We consider 12 crystals of space group R-3m. Their volume per atom and density were calculated at the PBE level with VASP 6.6.1 and are listed in the table. The mean atomic mass in the table is not a result of the calculations but follows directly from the formula.

```
crystal  volume per atom (Å³)  density (g/cm³)  mean atomic mass (u)
Sr2TeSe                  34.5              4.6                  95.5
Zr2Cl                    24.5              4.9                  72.6
Ti2Se3                   19.8              5.6                  66.5
Hf3Ta2F                  18.8             13.5                 152.7
Zn2S                     17.7              5.1                  54.3
Hf2H                     16.3             12.2                 119.3
LiAl5B                   15.4              2.4                  21.8
CuAu                     15.3             14.1                 130.3
ZrB                      13.9              6.1                  51.0
Be2H3Br                  12.1              2.3                  16.8
AlNi3                    11.5              7.3                  50.8
Si3C4                    10.7              2.9                  18.9
```

The highest density in the table belongs to CuAu (14.1 g/cm³), and the lowest to Be2H3Br (2.3 g/cm³). Crystals with a higher density tend to have a higher mean atomic mass as well, although the trend is not strict.

AlNi3 runs against this trend. Its density is higher than that of Sr2TeSe (7.3 g/cm³ against 4.6 g/cm³), yet its mean atomic mass is lower (50.8 u against 95.5 u). The density of Sr2TeSe is below that of AlNi3 even though the atoms of Sr2TeSe are heavier on average. This is explained by the volume per atom of 34.5 Å³ for Sr2TeSe, compared with 11.5 Å³ for AlNi3, since the density is the mean atomic mass over the volume per atom. With PBE, volumes usually come out slightly larger than measured, so the calculated densities are slightly too low.